Below are the net spin moment per atom and effective hole mass of 6 crystals of three elements. None of these numbers comes from experiment. They were all calculated in Quantum ESPRESSO 7.5 at the PBE level.

\begin{tabular}{lrrr}
\hline
crystal & structure & net moment per atom (μB) & hole mass (mₑ) \\
\hline
CrInO3 & R3c & 0.600 & 3.167 \\
CuCrO2 & R-3m & 0.750 & 2.644 \\
InFe3O6 & R3 & 0.500 & 1.988 \\
GaFe3O6 & R3 & 0.500 & 1.822 \\
YFeO3 & R-3c & 0.000 & 0.708 \\
Mn2SO & R-3m & 0.000 & 0.403 \\
\hline
\end{tabular}

Now compare net spin moment per atom and effective hole mass. Crystals with a larger net spin moment per atom mostly have a larger effective hole mass as well. This is a tendency, not a strict rule. Not every pair follows the trend. For CuCrO2 the net spin moment per atom is 0.750 μB and the effective hole mass is 2.644 mₑ. For CrInO3 they are 0.600 μB and 3.167 mₑ. So CuCrO2 has the larger net spin moment per atom, but its effective hole mass is smaller.